This table reports calculated density and volume per atom for 11 crystals of space group R-3m. The calculations were made with PBEsol in SIESTA. The column of mean atomic masses is derived from the formulas alone.

```
crystal      density (g/cm³)  mean atomic mass (u)  volume per atom (Å³)
Sc2In3N5                 6.9                    50                12.177
GeBi2Te4                 7.7                   143                30.976
AuPt4                   21.0                   195                15.426
CaSi2                    2.4                    32                21.953
NbW4                    17.1                   166                16.079
In3Au2Sn                10.0                   143                23.740
NaSbSe2                  4.9                    76                25.745
CdPb3Te2Se2              8.0                   143                29.749
Bi2Te3                   8.1                   160                32.777
CuAuO2                   8.7                    73                13.938
CaLi4CdSn2               4.4                    52                19.590
```

The density ranges from 2.4 g/cm³ for CaSi2 to 21.0 g/cm³ for AuPt4. The table shows a general trend of higher densities in crystals with higher mean atomic masses. GeBi2Te4 does not fit this tendency: its mean atomic mass is higher than that of CuAuO2 (143 u against 73 u), yet its density is lower (7.7 g/cm³ against 8.7 g/cm³). GeBi2Te4 is the less dense of the two even though its atoms are heavier. The reason is that they take up more room, with a volume per atom of 30.976 Å³ against 13.938 Å³ for CuAuO2. Averaged over the 3 crystals that contain gold, the density is 13.2 g/cm³. For the rest of the table, the mean is 7.4 g/cm³.